## Maximum shift of a host atom, defect formation energy and outward shift of the neighbours for a set of arsenic vacancies

For 8 arsenic vacancies, I calculated the maximum shift of a host atom, defect formation energy and outward shift of the neighbours with PBEsol in VASP 6.6.1. The results are in the table below.

```
crystal      crystal structure                                                      defect  max. shift of a host atom (Å)  defect formation energy (eV)  mean outward shift of neighbours (Å)
SrAg4SbAs                  R3m                                As vacancy, cell of 27 atoms                            2.0                          1.38                                -0.431
Al3InAs3N                   Cm                  As vacancy (site 1 of 2), cell of 31 atoms                            1.5                          2.22                                 0.097
Mg2AsBr                    R3m                                As vacancy, cell of 27 atoms                            0.9                          2.18                                -0.105
Mg4ZnCdAs4                  P1  As vacancy (next to 1 Cd, 4 Mg and 2 Zn), cell of 29 atoms                            0.8                          2.15                                -0.111
AlGaIn2As4                 R3m        As vacancy (next to 3 Al and 1 Ga), cell of 31 atoms                            0.7                          3.46                                -0.108
Al2In3SbAs4                R3m                  As vacancy (site 2 of 4), cell of 29 atoms                            0.6                          2.20                                -0.432
Al2GaAs2P                 P3m1        As vacancy (next to 3 Al and 1 Ga), cell of 23 atoms                            0.6                          3.59                                -0.213
Ga3Sb2As                 I-4m2                                As vacancy, cell of 29 atoms                            0.6                          2.95                                -0.405
```

In the table, the As vacancy in Al2GaAs2P has the highest defect formation energy and the As vacancy in SrAg4SbAs the lowest defect formation energy, with values of 3.59 eV and 1.38 eV respectively. Crystals with a larger maximum shift of a host atom tend, on the whole, to have a lower defect formation energy. This does not hold for the As vacancy in Al3InAs3N and the As vacancy in Mg4ZnCdAs4. The maximum shift of a host atom of the As vacancy in Al3InAs3N is larger, at 1.5 Å against 0.8 Å, but its defect formation energy is higher, at 2.22 eV against 2.15 eV. Another exception is the As vacancy in AlGaIn2As4, whose maximum shift of a host atom of 0.7 Å is larger than that of the As vacancy in Al2In3SbAs4 (0.6 Å), while its defect formation energy (3.46 eV) is nonetheless higher than the value for the As vacancy in Al2In3SbAs4 (2.20 eV). Taking separately the 3 crystals that contain gallium, I find a mean defect formation energy of 3.33 eV, compared with 2.03 eV for the other crystals. I have treated the defects as neutral, and the energies are stated relative to the pure elements, with which atoms are exchanged.